The table below lists the density of states near the Fermi level and work function of 8 films with (110) faces, all calculated with PBEsol in VASP.

```json
[
  {"crystal": "WO2(110)", "crystal structure": "P4_2/mnm", "film": "10.5 Å", "DOS within 0.2 eV of the Fermi level (states/eV per atom)": 0.4, "work function (eV)": 4.90},
  {"crystal": "ScS(110)", "crystal structure": "rock salt", "film": "7.3 Å", "DOS within 0.2 eV of the Fermi level (states/eV per atom)": 0.5, "work function (eV)": 3.22},
  {"crystal": "Ni2AuSn(110)", "crystal structure": "–", "film": "9 Å, Sn at the surface", "DOS within 0.2 eV of the Fermi level (states/eV per atom)": 0.6, "work function (eV)": 4.86},
  {"crystal": "Re2W5(110)", "crystal structure": "C2/m", "film": "12.9 Å", "DOS within 0.2 eV of the Fermi level (states/eV per atom)": 0.9, "work function (eV)": 4.76},
  {"crystal": "WMo(110)", "crystal structure": "–", "film": "9 Å, Mo at the surface", "DOS within 0.2 eV of the Fermi level (states/eV per atom)": 0.9, "work function (eV)": 4.71},
  {"crystal": "TiNi4Mo(110)", "crystal structure": "C2/m", "film": "7.5 Å", "DOS within 0.2 eV of the Fermi level (states/eV per atom)": 0.9, "work function (eV)": 4.64},
  {"crystal": "Ra(110)", "crystal structure": "–", "film": "11 Å, Ra at the surface", "DOS within 0.2 eV of the Fermi level (states/eV per atom)": 1.0, "work function (eV)": 2.38},
  {"crystal": "LaCd(110)", "crystal structure": "–", "film": "11 Å, Cd at the surface", "DOS within 0.2 eV of the Fermi level (states/eV per atom)": 1.1, "work function (eV)": 2.97}
]
```

Of the crystals listed, WO2(110) has the largest work function, 4.90 eV, and Ra(110) the smallest, 2.38 eV. As a rule, though not always, a crystal with a higher density of states near the Fermi level has a smaller work function.

An exception is found in Re2W5(110) and ScS(110), where the crystal with the higher density of states near the Fermi level, Re2W5(110) (0.9 states/eV per atom against 0.5 states/eV per atom), has the larger work function, 4.76 eV against 3.22 eV. Taking the 3 crystals that contain tungsten as one group and the rest as another, the mean work function comes to 4.79 eV and 3.61 eV.